The following table gives 11 crystals that contain molybdenum together with their mean nearest-neighbour distance, formation energy and density of states near the Fermi level, as obtained from vdW-DF-C09 calculations run in SIESTA 5.4.2. Do not mistake the mean atomic mass for a computed property, because it comes straight from the formula of each crystal.

```
crystal            mean nearest-neighbour distance (Å)  formation energy (eV/atom)  DOS within 0.2 eV of the Fermi level (states/eV per atom)  mean atomic mass (u)
VMoSe5 (I4mm)                                    2.334                       0.123                                                      0.699                  77.4
MoSnTe4 (P3m1)                                   2.896                      -0.002                                                      0.634                 120.8
Nb3AlCuMo3 (Pmm2)                                2.563                      -0.007                                                      1.091                  82.1
ZrMoTe8 (P422)                                   2.882                      -0.312                                                      0.305                 120.8
VMoS5 (I4mm)                                     2.200                      -0.323                                                      0.648                  43.9
VMoC (P3m1)                                      2.048                      -0.396                                                      0.483                  53.0
LiMo3Se6 (P-3m1)                                 2.575                      -0.543                                                      0.578                  76.9
ReMoSe2S2 (P3m1)                                 2.452                      -0.600                                                      0.493                  84.0
LiMo3S6 (P-3m1)                                  2.437                      -1.057                                                      0.569                  48.7
TiMoN2 (P-6m2)                                   2.144                      -1.556                                                      0.345                  43.0
VMoO5 (I4mm)                                     1.806                      -2.148                                                      0.285                  32.4
```

The density of states near the Fermi level is highest for Nb3AlCuMo3 (1.091 states/eV per atom) and lowest for VMoO5 (0.285 states/eV per atom). If you sort the table by formation energy, you will find that a higher formation energy generally means a higher density of states near the Fermi level. ZrMoTe8 and LiMo3S6 are an example that does not fit. Although the formation energy of ZrMoTe8 is higher (-0.312 eV/atom, versus -1.057 eV/atom for LiMo3S6), its density of states near the Fermi level is lower (0.305 states/eV per atom, versus 0.569 states/eV per atom). For VMoO5 0.285 states/eV per atom, VMoS5 0.648 states/eV per atom, VMoSe5 0.699 states/eV per atom, where one element is replaced by the next one down the same group, the density of states near the Fermi level goes up at each step.